Here we have 10 crystals of space group Pm, and for each one the table lists the formation energy and mean nearest-neighbour distance, all calculated with PBEsol in VASP. So keep in mind that some of these crystals exist only on paper. Calculations of this kind cannot say whether all of them can be made.

| crystal | formation energy (eV/atom) | mean nearest-neighbour distance (Å) |
|---|---|---|
| Sc2V2AlGaAs2 | -0.51 | 2.56 |
| ReMoSbS2 | -0.42 | 2.42 |
| HfGeSn4N8 | -0.14 | 1.98 |
| Co2Ir2Si3Ge | -0.60 | 2.32 |
| Al5CuPt2 | -0.52 | 2.55 |
| Ni3PdSiGe3 | -0.43 | 2.34 |
| ScAl6GaN8 | -1.40 | 1.90 |
| Ni6PdIrSi8 | -0.60 | 2.29 |
| Ti5Pd3Si8 | -0.64 | 2.46 |
| Si5C7 | 0.42 | 1.73 |

Sorting these crystals by formation energy tells us nothing clear about their mean nearest-neighbour distance. Here's one grouping: 3 crystals that contain aluminium, with a mean formation energy of -0.81 eV/atom, and the others, with a mean of -0.34 eV/atom.